Change in volume per atom and substitution energy across antimony-doped crystals

Below are 7 antimony-doped crystals. For each, change in volume per atom and substitution energy were computed with PET-MAD-S 1.6+D3(BJ) in UPET.

```
crystal    crystal structure                      defect  change in volume (%)  substitution energy (eV)
MoTeSe                 P-6m2  Sb-doped, cell of 24 atoms                 -0.05                      0.65
MoTeS                  P-3m1  Sb-doped, cell of 24 atoms                 -0.04                      0.44
TiS2               CdI2 type  Sb-doped, cell of 27 atoms                  0.32                      2.34
Mo4Te3Se5               P3m1  Sb-doped, cell of 36 atoms                  0.79                      1.45
CoAsS                  P2_13  Sb-doped, cell of 24 atoms                  1.99                      0.69
Si3SnC4                 P3m1  Sb-doped, cell of 32 atoms                  2.74                      3.14
MgZnO2                  Amm2  Sb-doped, cell of 24 atoms                  7.07                      4.70
```

Where the substitution energy is higher, the change in volume per atom is mostly larger too. Compare Sb-doped TiS2 with Sb-doped CoAsS. The substitution energy is 2.34 eV for Sb-doped TiS2 and 0.69 eV for Sb-doped CoAsS. The change in volume per atom is 0.32 % and 1.99 %. So Sb-doped TiS2 has the higher substitution energy and yet the smaller change in volume per atom. Defects are treated as neutral. Atoms are exchanged with the pure elements, and the energies refer to that.